## Calculated lattice parameters a of crystals of space group P-6m2 that contain antimony

Calculated values (r2SCAN+rVV10, the unnamed code) of the lattice parameters a are tabulated for 9 crystals of space group P-6m2 that contain antimony. Values of mean atomic mass follow directly from the chemical formula.

| crystal | a (Å) | mean atomic mass (u) |
|---|---|---|
| B2SbN | 3.3285 | 39 |
| VSbSe4 | 3.5161 | 81 |
| GaBSb2 | 4.1014 | 81 |
| InCu2Sb | 4.1197 | 91 |
| Sr2NiCuSb2 | 4.3869 | 90 |
| La2BeSb2S | 4.5087 | 94 |
| La2BeSb2Se | 4.5950 | 102 |
| ScPbSbBr2 | 4.6156 | 107 |
| La2BeSb2Te | 4.7467 | 110 |

A larger lattice parameter a tends to go with a higher mean atomic mass, though not in every case. Against the tendency, the mean atomic mass of Sr2NiCuSb2 is lower than that of InCu2Sb (90 u against 91 u), although Sr2NiCuSb2 has the larger lattice parameter a (4.3869 Å against 4.1197 Å).